# Calculated gap between filled and empty levels and defect formation energy for point defects in crystals that contain platinum

I ran r2SCAN+D3(BJ) calculations in GPAW on 9 point defects in crystals that contain platinum, and the table below collects their gap between filled and empty levels and defect formation energy.

| crystal | crystal structure | defect | gap between filled and empty levels (eV) | defect formation energy (eV) |
|---|---|---|---|---|
| PtSn3Se8 | P2/m | Se vacancy (site 3 of 4), cell of 23 atoms | 0.59 | 1.7 |
| PtSnS4 | P-3m1 | Pt vacancy, cell of 23 atoms | 0.62 | 4.1 |
| HfPtSe2S2 | Pm | S-on-Pt antisite, cell of 24 atoms | 0.85 | 2.2 |
| PtS2 | CdI2 type | H interstitial, cell of 28 atoms | 0.00 | 1.0 |
| Hf2Pt2SeS7 | Cm | S vacancy (site 3 of 7), cell of 23 atoms | 0.60 | 2.0 |
| HfPtSnSe6 | P3m1 | Sn-on-Se antisite (site 5 of 6), cell of 36 atoms | 0.00 | 1.7 |
| PtSnSe2S2 | P3m1 | S vacancy (next to 3 Pt), cell of 23 atoms | 0.13 | 2.3 |
| Pt2SnSe3S3 | P3m1 | Sn interstitial, cell of 37 atoms | 0.00 | 1.3 |
| PtSn3S8 | C2/m | S vacancy (site 3 of 4), cell of 23 atoms | 1.54 | 2.0 |

I see a tendency for a larger gap between filled and empty levels to go with a higher defect formation energy. It is not without exceptions. I note an exception in the S vacancy in PtSn3S8 and the S vacancy in PtSnSe2S2. The gap between filled and empty levels is 1.54 eV for the S vacancy in PtSn3S8 and 0.13 eV for the S vacancy in PtSnSe2S2, and the defect formation energy is 2.0 eV and 2.3 eV, so the defect formation energy of the S vacancy in PtSn3S8 is lower. The defects carry no charge, and atoms are exchanged with the pure elements in the energies given.